This brief covers 13 crystals that contain bismuth. The volume per atom, formation energy and density in the table come from my r2SCAN+rVV10 calculations in VASP 6.6.1. The mean atomic mass is not a calculated result. It follows directly from the formula.

```
crystal           structure  volume per atom (Å³)  mean atomic mass (u)  formation energy (eV/atom)  density (g/cm³)
Bi4Te3                 R-3m                 35.00                   174                       -0.19            8.259
TlMo2BiO6              Pmm2                 13.03                    70                       -1.67            8.935
GeBi2Se4              I-4m2                 27.26                   115                       -0.25            7.019
Y2Pt2BiSb               R3m                 24.25                   150                       -1.26           10.258
BiSbTe2S                R3m                 30.92                   124                       -0.28            6.638
NbFeBi         half-Heusler                 18.28                   119                        0.14           10.831
Ba2TaBiO6              Pmm2                 17.31                    76                       -2.73            7.298
Ge2BiSbS5              P3m1                 22.70                    71                       -0.31            5.173
Bi4AsTe2Se2Br            Cm                 31.86                   140                       -0.32            7.318
Cd3Bi2S2Cl8            C2/m                 25.92                    74                       -1.10            4.711
NaSn2BiO6            P4/mmm                 12.97                    57                       -1.74            7.241
NbPb2BiO6              Pmm2                 16.57                    81                       -1.86            8.141
GeBiSb3Se7             P3m1                 26.69                   100                       -0.29            6.220
```

Of all entries, Bi4Te3 shows the largest volume per atom, 35.00 Å³. At the other end is NaSn2BiO6, with 12.97 Å³. On the whole, the mean atomic mass follows the volume per atom: a larger volume per atom mostly comes with a higher mean atomic mass. Compare GeBi2Se4 with Y2Pt2BiSb: GeBi2Se4 has the larger volume per atom (27.26 Å³ versus 24.25 Å³), but a mean atomic mass (115 u) that is lower than that of Y2Pt2BiSb (150 u). The crystals that contain tellurium, 3 in number, average 32.59 Å³ in volume per atom, while the rest average 20.50 Å³.